# Calculated minimum direct gaps for crystals that contain sulfur

I ran G0W0@HSE06 calculations in VASP 6.6.1 for 7 crystals that contain sulfur, and the table collects the resulting minimum direct gaps. Before these calculations, the structures had been relaxed with a different method, r2SCAN+rVV10. The mean atomic mass is listed for reference. It is fixed by the formula rather than computed.

```
crystal	structure	minimum direct gap (eV)	mean atomic mass (u)
TiS2	P6_3mc	1.45	37
ZrS2	P6_3mc	2.86	52
MoS2	P6_3/mmc	2.31	53
Mo2TeSe2S	P3m1	1.17	85
PtS2	P6_3mc	2.13	86
PbS2	P6_3mc	0.80	90
Bi2Te2S	R-3m	0.81	141
```

Crystals with a larger minimum direct gap tend to have a lower mean atomic mass, though this is a tendency rather than a strict rule. MoS2 and TiS2 are a case where the trend breaks. Although MoS2 has the larger minimum direct gap, at 2.31 eV versus 1.45 eV, its mean atomic mass is higher, at 53 u versus 37 u. A similar minimum direct gap does not mean a similar mean atomic mass. PbS2 has 0.80 eV and Bi2Te2S has 0.81 eV, yet the mean atomic masses are 90 u and 141 u.